## Mean nearest-neighbour distance and band gap of films with (11-20) faces

Table lists 16 films with (11-20) faces with mean nearest-neighbour distance and band gap, calculated with optB88-vdW in CP2K.

\begin{tabular}{lrrrr}
\hline
crystal & crystal structure & film & mean nearest-neighbour distance (Å) & band gap (eV) \\
\hline
RbLaS2(11-20) & R-3m & 8.5 Å & 2.91 & 2.4 \\
CdTe(11-20) & wurtzite & 9.2 Å & 2.84 & 1.6 \\
SnPbSe2(11-20) & R-3m & 4.3 Å & 2.83 & 1.3 \\
InAlSb2(11-20) & P3m1 & 8.9 Å & 2.74 & 1.0 \\
NbGe2(11-20) & P6\_222 & 5.8 Å & 2.64 & 0.0 \\
ZnCdTeSe(11-20) & R3m & 6.4 Å & 2.56 & 1.5 \\
NbS(11-20) & WC type & 9.8 Å & 2.53 & 0.0 \\
AlInSbN(11-20) & P3m1 & 3.9 Å & 2.08 & 1.4 \\
Y6Sc3Al3Se4O14(11-20) & – & 8 Å, Se at the surface & 2.05 & 2.4 \\
Y6Sc3Al3S4O14(11-20) & – & 8 Å, S at the surface & 2.03 & 3.0 \\
AlGaAsN(11-20) & P3m1 & 7.1 Å & 2.01 & 0.5 \\
Si2GeC(11-20) & P6\_3mc & 6.9 Å & 2.00 & 0.5 \\
Li2ClF(11-20) & P3m1 & 14.2 Å & 1.97 & 5.3 \\
Y2ScAlO6(11-20) & – & 8 Å, O at the surface & 1.97 & 3.6 \\
ZnSiN2(11-20) & P3m1 & 6.1 Å & 1.76 & 1.3 \\
Hf2CN4(11-20) & P-3m1 & 7.0 Å & 1.69 & 2.1 \\
\hline
\end{tabular}

The largest mean nearest-neighbour distance belongs to RbLaS2(11-20) (2.91 Å) and the smallest to Hf2CN4(11-20) (1.69 Å). In this set, mean nearest-neighbour distance does not follow band gap in any clear way.